## Computed elastic constant C33, elastic constant C12 and mean nearest-neighbour distance of crystals of space group I4/mmm that contain oxygen

I computed elastic constant C33, elastic constant C12 and mean nearest-neighbour distance for 11 crystals of space group I4/mmm that contain oxygen with PET-OMat-S, using UPET. The results are in the table.

| crystal | C33 (GPa) | C12 (GPa) | mean nearest-neighbour distance (Å) |
|---|---|---|---|
| Ba2Ca3As2O2 | 59.00 | 40.7 | 2.7212 |
| Ca4As2O | 106.27 | 24.0 | 2.5835 |
| Bi2TeO2 | 99.39 | 69.0 | 2.5828 |
| Bi2SeO2 | 125.57 | 81.4 | 2.5363 |
| Ba2Cu3As2O2 | 73.55 | 40.1 | 2.3828 |
| Ba3Pb2O7 | 177.52 | 42.8 | 2.3247 |
| Ba3Sn2O7 | 193.42 | 56.0 | 2.2644 |
| Ba2La2CuO6 | 124.55 | 40.3 | 2.2555 |
| La2FeO4 | 210.99 | 68.9 | 2.1474 |
| Fe2NiO3 | 190.51 | 101.8 | 2.1392 |
| CrCd2O4 | 206.73 | 149.8 | 2.0077 |

Where the elastic constant C33 is higher, the mean nearest-neighbour distance is mostly smaller. One exception: Ca4As2O has a higher elastic constant C33 than Ba2Cu3As2O2, 106.27 GPa against 73.55 GPa, but its mean nearest-neighbour distance is larger, 2.5835 Å against 2.3828 Å. Ba2Ca3As2O2 has the largest mean nearest-neighbour distance in the table, 2.7212 Å. CrCd2O4 has the smallest, 2.0077 Å.